Listed below are 9 crystals of space group Fd-3m that contain boron together with their net spin moment per atom, lattice parameter a and formation energy, as calculated with PBE in VASP. The mean atomic mass column needs no calculation, since it is fixed by the formula of each crystal.

```
crystal    net moment per atom (μB)  mean atomic mass (u)   a (Å)  formation energy (eV/atom)
V3Al2NiB                        0.0                 39.47  11.171                       -0.43
V3Al2CoB                        0.0                 39.50  11.125                       -0.41
V3Fe3B                          0.5                 47.31  10.898                       -0.14
V4Co2B                          0.2                 47.49  10.976                       -0.18
Cr4Co2B                         0.2                 48.09  10.639                        0.08
Ti3NbFe2B                       0.0                 51.29  11.602                       -0.18
Nb3Fe2CoB                       0.6                 65.74  11.546                       -0.16
Nb4Co2B                         0.2                 71.47  11.810                       -0.18
Ta4Co2B                         0.2                121.78  11.755                       -0.28
```

Of the crystals in the table, Nb4Co2B has the largest lattice parameter a, at 11.810 Å, and Cr4Co2B the smallest, at 10.639 Å. Crystals with a higher mean atomic mass mostly show a larger lattice parameter a too, even if a few do not follow this pattern. One exception is Cr4Co2B: its mean atomic mass of 48.09 u is higher than that of V3Al2NiB (39.47 u), but its lattice parameter a, 10.639 Å, is smaller than the 11.171 Å of V3Al2NiB. Along V4Co2B 10.976 Å, Nb4Co2B 11.810 Å, Ta4Co2B 11.755 Å, in which one element descends its group of the periodic table, the lattice parameter a moves up and down rather than in one direction. A useful split is between the 3 crystals that contain niobium and the others. The mean lattice parameter a is 11.653 Å for the former and 11.094 Å for the latter.